**Data for crystals that contain selenium: band gap and effective electron mass**

The table lists the band gap and effective electron mass of 6 crystals that contain selenium, calculated with PBE+D3(BJ) in PySCF 2.15.1. Before the calculations reported here, each structure was relaxed using PBEsol. The mean atomic mass is not a calculated result. It follows from the chemical formula.

```
crystal	structure	band gap (eV)	electron mass (mₑ)	mean atomic mass (u)
Cd3PbTe2Se2	Cm	0.82	0.23	119.7
BaSeS	Cc	0.89	0.26	82.8
Ba4Se3S	Pm-3m	2.01	0.37	102.3
Ba4SeS3	Pm-3m	2.12	0.39	90.6
Li8Se3O	Pm-3m	2.49	0.46	25.7
Li8SeO3	Pm-3m	2.78	0.52	15.2
```

The order of the crystals by effective electron mass matches their order by band gap in every position.

Calculated with PBE+D3(BJ), a band gap is usually smaller than the measured one.